None of the numbers in this table were measured. They are the density and band gap of 15 crystals of space group Cmcm that contain sulfur, computed with PBEsol in GPAW 26.7.0.

```
crystal    density (g/cm³)  band gap (eV)
BaFe2S3                5.0            0.0
NiHS2                  3.7            0.0
Fe2PbS3                6.6            0.0
SnS                    5.5            0.0
AgAuS                  9.3            0.4
RbCuS2                 2.8            0.8
NaY2CuS4               3.9            0.9
KY2CuS4                3.9            0.9
CsCuS2                 3.2            0.9
Ag2S                   7.1            0.9
BaS2                   3.7            1.0
SrLuCuS3               5.7            1.2
CsRbPt3S4              6.7            1.4
SrCuBiS3               5.8            1.6
BaZnSO                 5.5            2.1
```

Among these crystals, no consistent link between the density and the band gap stands out. Although Fe2PbS3 and CsRbPt3S4 share almost the same density, 6.6 g/cm³ and 6.7 g/cm³, the band gap of Fe2PbS3 is 0.0 eV and that of CsRbPt3S4 is 1.4 eV.